For 15 crystals of space group Pm that contain oxygen, the mean nearest-neighbour distance and density were calculated with PET-OMAD-S, using UPET. The results are given in the table below. The mean atomic mass follows from the chemical formula alone and is not a result of the calculations.

| crystal | mean nearest-neighbour distance (Å) | density (g/cm³) | mean atomic mass (u) |
|---|---|---|---|
| Ti3SiO8 | 1.768 | 2.70 | 25.0 |
| MgZnO2 | 1.970 | 4.26 | 30.4 |
| Nb2SbPO10 | 1.788 | 4.27 | 35.6 |
| Al3GaO6 | 1.879 | 4.32 | 24.7 |
| Nb2VSbO10 | 1.861 | 4.68 | 37.0 |
| MgZn3O4 | 1.970 | 4.99 | 35.6 |
| WMoSn2O10 | 1.848 | 5.06 | 48.4 |
| MoSnO5 | 1.880 | 5.16 | 42.1 |
| TaNb2AsO10 | 1.861 | 5.35 | 43.0 |
| Si2GeSnO8 | 1.833 | 5.61 | 31.3 |
| MgZnSn2O6 | 2.033 | 5.96 | 42.3 |
| TaVO5 | 1.818 | 5.98 | 44.6 |
| WSi2GeO8 | 1.826 | 6.76 | 36.7 |
| TiRuW2O8 | 1.929 | 8.28 | 53.7 |
| TaNbW2O8 | 1.982 | 9.41 | 64.1 |

The highest density in the table belongs to TaNbW2O8, at 9.41 g/cm³, and the lowest to Ti3SiO8, at 2.70 g/cm³. In most cases, the crystals with a higher density are also those with a higher mean atomic mass. The tendency does not hold for every pair. For WSi2GeO8, the density is higher than for WMoSn2O10 (6.76 g/cm³ and 5.06 g/cm³), but the mean atomic mass is lower (36.7 u and 48.4 u). WMoSn2O10 is less dense than WSi2GeO8 despite its heavier atoms. Since density is the mean atomic mass over the volume per atom, this follows from the larger volume per atom of WMoSn2O10, 15.860 Å³ against 9.018 Å³. The tendency is also not followed by Si2GeSnO8 relative to Nb2VSbO10. At 5.61 g/cm³, the density of Si2GeSnO8 is higher than that of Nb2VSbO10 (4.68 g/cm³), whereas the mean atomic mass of Si2GeSnO8, at 31.3 u, is lower than that of Nb2VSbO10, at 37.0 u. Density is the mean atomic mass divided by the volume per atom. The volume per atom is 13.142 Å³ for Nb2VSbO10 and 9.267 Å³ for Si2GeSnO8, so the atoms of Nb2VSbO10, though heavier, are spread over enough room to give it the lower density. The 4 crystals that contain tungsten have a mean density of 7.38 g/cm³, while the others have a mean of 4.84 g/cm³.